**Calculated maximum gap near the Fermi level and maximum shift of a host atom of fluorine interstitials**

Calculated maximum gap near the Fermi level and maximum shift of a host atom are tabulated for 17 fluorine interstitials. Calculations were done with PBE in the unnamed plane-wave code.

| crystal | crystal structure | defect | max. gap near the Fermi level (eV) | max. shift of a host atom (Å) |
|---|---|---|---|---|
| CsTlSnF6 | P3m1 | F interstitial, cell of 28 atoms | 3.10 | 0.968 |
| TiCoSb | half-Heusler | F interstitial, cell of 25 atoms | 0.22 | 0.963 |
| CsRbNi2Cl6 | P-6m2 | F interstitial, cell of 31 atoms | 0.56 | 1.552 |
| TiSn3O8 | C222 | F interstitial, cell of 37 atoms | 1.61 | 0.635 |
| ZnF2 | P4_2/mnm | F interstitial, cell of 25 atoms | 2.85 | 0.934 |
| Al2O3 | C2/m | F interstitial, cell of 31 atoms | 4.44 | 0.493 |
| RbNaH2O2 | Pm | F interstitial, +1% biaxial strain in the (001) plane, cell of 37 atoms | 2.95 | 1.161 |
| InCl | Cmcm | F interstitial, cell of 25 atoms | 1.58 | 0.470 |
| Ge4Te3S | Cm | F interstitial, cell of 33 atoms | 0.45 | 0.503 |
| ZrZnF6 | Fm-3m | F interstitial, cell of 33 atoms | 5.66 | 1.532 |
| LiF | rock salt | F interstitial, cell of 33 atoms | 7.24 | 0.898 |
| Ge3N4 | P6_3/m | F interstitial, cell of 29 atoms | 1.66 | 0.351 |
| SiC | P6_3mc | F interstitial, cell of 33 atoms | 2.12 | 0.087 |
| YSc4InN6 | C2 | F interstitial, cell of 37 atoms | 1.08 | 0.358 |
| C | diamond | F interstitial, cell of 55 atoms | 3.14 | 0.523 |
| PbSe | rock salt | F interstitial, cell of 33 atoms | 0.49 | 0.275 |
| AgHF2 | R-3m | F interstitial, cell of 53 atoms | 1.78 | 0.648 |

Of all entries, the F interstitial in CsRbNi2Cl6 has the largest maximum shift of a host atom (1.552 Å) and the F interstitial in SiC the smallest (0.087 Å). The maximum gap near the Fermi level and the maximum shift of a host atom appear unrelated here. The mean maximum shift of a host atom is 0.996 Å for the 5 crystals that contain fluorine and 0.614 Å for all others.